Band gaps across crystals of three elements

I ran revPBE+D3(BJ) calculations in SIESTA 5.4.2 on 6 crystals of three elements, and the table below collects their band gaps. Before these calculations, all structures were relaxed with PBE+D3(BJ). The mean atomic mass is not a calculated result. It follows directly from the formula.

```
crystal  structure  mean atomic mass (u)  band gap (eV)
InBiSe3        R3m                   112           0.76
Ga2TeSe       P3m1                    87           0.48
GaInSe2      P-3m1                    86           0.53
In2SeS          Cm                    85           0.70
MgSn2O3     Cmc2_1                    52           1.08
AlB3N4        Imm2                    14           2.34
```

For band gap, the range runs from 0.48 eV for Ga2TeSe up to 2.34 eV for AlB3N4. Crystals with a higher mean atomic mass mostly have a smaller band gap, though not in every case. Compare InBiSe3 with GaInSe2: InBiSe3 has the higher mean atomic mass (112 u versus 86 u), but a band gap (0.76 eV) that is larger than that of GaInSe2 (0.53 eV).